## Table of minimum direct gaps for crystals that contain zinc

Using VASP with HSE06+D3(BJ), minimum direct gaps were computed for 16 crystals that contain zinc, and these values make up the table below. These values were computed on structures relaxed beforehand with PBE. Keep in mind that the mean atomic mass follows from the formula alone.

\begin{tabular}{lrrr}
\hline
crystal & structure & minimum direct gap (eV) & mean atomic mass (u) \\
\hline
Mg3ZnO4 & C2/m & 5.2 & 25.3 \\
MgZnO2 & P3m1 & 3.4 & 30.4 \\
ZnCdSi2O6 & R3 & 4.7 & 33.0 \\
MgZn3O4 & Cm & 2.9 & 35.6 \\
MgZn2N2 & P-3m1 & 1.3 & 36.6 \\
Mg3Zn3P4 & P-43m & 1.5 & 39.3 \\
CaZn2N2 & P-3m1 & 1.7 & 39.8 \\
ZnCdO2 & P3m1 & 1.2 & 52.4 \\
Mg3ZnSe4 & P-43m & 3.1 & 56.8 \\
Mg3ZnHg2S6 & P3m1 & 2.0 & 61.0 \\
Zn2CdSe2S & Cm & 2.0 & 72.2 \\
Mg3ZnHg2Se6 & P3m1 & 1.3 & 84.4 \\
ZnCd3Se4 & P-43m & 1.6 & 89.8 \\
ZnCdTeSe & R3m & 0.8 & 96.1 \\
Zn2CdTe3 & P3m1 & 1.6 & 104.3 \\
Mg3ZnHg2Te6 & P3m1 & 1.1 & 108.8 \\
\hline
\end{tabular}

If the rows are compared pairwise, the one with the higher mean atomic mass usually has the smaller minimum direct gap. Compare Zn2CdSe2S with MgZn2N2. With 72.2 u against 36.6 u, Zn2CdSe2S has the higher mean atomic mass, and still its minimum direct gap is larger: 2.0 eV against 1.3 eV. Averaged over the 5 crystals that contain oxygen, the minimum direct gap comes to 3.5 eV, compared with 1.6 eV for the rest. Reading down the column, Mg3ZnO4 has the largest minimum direct gap, 5.2 eV, and ZnCdTeSe the smallest, 0.8 eV.